Overview of the calculated substitution energy and change in volume per atom of carbon-doped crystals

The table collects the calculated substitution energy and change in volume per atom of 14 carbon-doped crystals, obtained with MACE-MPA-0 as implemented in MACE 0.3.16.

| crystal | crystal structure | defect | substitution energy (eV) | change in volume (%) |
|---|---|---|---|---|
| Si2GeN4 | Imma | C-doped, cell of 28 atoms | 2.62 | 0.99 |
| SiGe | wurtzite | C-doped, cell of 48 atoms | 1.71 | -2.29 |
| NbN | WC type | C-doped, +1.5% biaxial strain in the (0001) plane, cell of 36 atoms | 2.10 | 0.19 |
| Sc2InN3 | Immm | C-doped, cell of 30 atoms | 2.91 | 0.92 |
| HfTiSbP | P6_3mc | C-doped, cell of 32 atoms | 1.45 | -2.08 |
| YSc3B8 | P6/mmm | C-doped, cell of 24 atoms | 0.40 | -1.30 |
| ScAlN2 | R-3m | C-doped, cell of 28 atoms | 3.30 | 1.16 |
| Si3Ge3N8 | P-6 | C-doped, cell of 42 atoms | 2.47 | 0.48 |
| Si5GeN8 | I-4 | C-doped, cell of 28 atoms | 2.34 | 0.85 |
| ScGaN2 | R-3m | C-doped, cell of 28 atoms | 2.38 | 0.86 |
| TaNbN2 | Pmm2 | C-doped, cell of 24 atoms | 2.00 | 0.50 |
| Ta2NbN3 | Amm2 | C-doped, cell of 30 atoms | 1.90 | 0.39 |
| Ti2InN | P6_3/mmc | C-doped, cell of 32 atoms | 1.53 | 0.35 |
| B2PN | Cm | C-doped, cell of 24 atoms | 1.36 | 0.88 |

A broad positive relation between substitution energy and change in volume per atom is seen: the crystals with a higher substitution energy mostly show a larger change in volume per atom. An exception to this tendency is provided by C-doped NbN and C-doped B2PN: C-doped NbN has the higher substitution energy of the two (2.10 eV against 1.36 eV), yet its change in volume per atom (0.19 %) is smaller than that of C-doped B2PN (0.88 %). A mean substitution energy of 2.26 eV is obtained for the 11 crystals that contain nitrogen, and one of 1.19 eV for the rest. Values of the substitution energy range from 0.40 eV for C-doped YSc3B8 to 3.30 eV for C-doped ScAlN2. The energies reported are those of neutral defects, for which atoms are exchanged with the pure elements.